## Calculated volumes per atom of crystals of four elements

For 9 crystals of four elements, we calculated the volumes per atom with PBE, using VASP, and the results are collected in the table below. Unlike the other columns, the mean atomic mass comes from the formula rather than from the calculations.

| crystal | volume per atom (Å³) | mean atomic mass (u) |
|---|---|---|
| Ti2Ta4WC7 (Cm) | 10.8 | 78 |
| Ti4ZnSiC2 (P-6m2) | 13.4 | 39 |
| Ti2Ni2SiGe (Pmn2_1) | 13.6 | 52 |
| ZrSi5Ge2C4 (Pmm2) | 14.5 | 35 |
| CaZn3Cd2O6 (P3m1) | 14.8 | 46 |
| Zr5TiCr4Ga6 (Amm2) | 17.0 | 71 |
| GaIn4CuS8 (F-43m) | 21.9 | 61 |
| KInCuS3 (Imm2) | 22.2 | 52 |
| AlIn2AsP2 (Imm2) | 25.3 | 66 |

Within this table, the mean atomic mass and the volume per atom show no clear relation to each other. Averaged over the 3 crystals that contain indium, the volume per atom is 23.1 Å³, compared with 14.0 Å³ for the remaining ones. Of all the entries, AlIn2AsP2 reaches the largest volume per atom, 25.3 Å³, whereas Ti2Ta4WC7 shows the smallest, 10.8 Å³.

Whether all of these crystals can be made is not something these calculations reveal, and some of them have so far existed only on paper.